Computed substitution energy, change in volume per atom and distance to the site's neighbours for a set of point defects in crystals that contain indium

Each row gives the substitution energy, change in volume per atom and distance to the site's neighbours of one of 9 point defects in crystals that contain indium, as calculated with SevenNet-l3i5+D3(BJ) in SevenNet.

```
crystal,crystal structure,defect,substitution energy (eV),change in volume (%),mean distance to neighbours (Å)
ScInO3,R3c,"Ga-doped, cell of 40 atoms",-0.4,-1.472,2.08
InSe,P6_3/mmc,"Al-doped, cell of 32 atoms",-0.3,-1.333,2.51
Sc3AlInN5,R3m,"Co-doped, cell of 40 atoms",3.8,-0.389,2.15
ScIn2Cu3O6,C2/m,"N-doped, cell of 36 atoms",3.6,0.366,1.81
Al4In3As4P3,R3m,"Ge-doped, cell of 56 atoms",1.1,0.593,2.54
Al2In5P7,R3m,"Hg-doped, cell of 42 atoms",1.5,0.850,2.57
Al3Ga2InP6,Cm,"Sn-doped, cell of 36 atoms",0.6,1.310,2.51
Sc2Ga2InN5,R3m,"Sn-doped, cell of 40 atoms",1.0,1.591,2.21
AlInO3,R32,"Zn-doped, cell of 40 atoms",4.8,1.653,2.13
```

Distance to the site's neighbours ranges from 1.81 Å for N-doped ScIn2Cu3O6 to 2.57 Å for Hg-doped Al2In5P7. In this table, change in volume per atom and distance to the site's neighbours show no clear relation. The 3 crystals that contain oxygen have a mean distance to the site's neighbours of 2.01 Å, the others one of 2.42 Å. All defects here are neutral. Energies are given for atom exchange with the pure elements.